Here are 9 films with (100) faces. For each I give the density of states near the Fermi level and work function as I calculated them at the AM05 level with SIESTA. All structures had been relaxed with PBEsol first, and I used them as they were.

| crystal | crystal structure | film | DOS within 0.2 eV of the Fermi level (states/eV per atom) | work function (eV) |
|---|---|---|---|---|
| Ti2Pd(100) | I4/mmm | 7.7 Å | 1.266 | 3.08 |
| NbMo(100) | Cmmm | 9.6 Å | 1.244 | 3.20 |
| LuNi2B2C(100) | I4/mmm | 6.9 Å | 0.500 | 3.98 |
| RbMnTe2(100) | I-4m2 | 4.3 Å | 0.301 | 4.22 |
| Ag3Sn(100) | Pmmn | 4.8 Å | 0.471 | 4.30 |
| WMoSi4(100) | C2/m | 11.7 Å | 0.401 | 4.36 |
| NiPdSi2(100) | Pmn2_1 | 8.5 Å | 0.411 | 4.58 |
| WP2(100) | C2/m | 11.1 Å | 0.419 | 4.60 |
| CoNiSi2(100) | P2_1 | 13.2 Å | 0.335 | 4.83 |

Of all the crystals here, CoNiSi2(100) has the largest work function, 4.83 eV, and Ti2Pd(100) the smallest work function, 3.08 eV. As far as I can see, work function tends to drop as density of states near the Fermi level rises in this set.

An exception I noticed is WP2(100): its density of states near the Fermi level of 0.419 states/eV per atom is above the 0.301 states/eV per atom of RbMnTe2(100), but its work function, 4.60 eV, is larger than the 4.22 eV I get for RbMnTe2(100). If I take only the 3 crystals that contain silicon, the work function averages 4.59 eV. The others average 3.90 eV.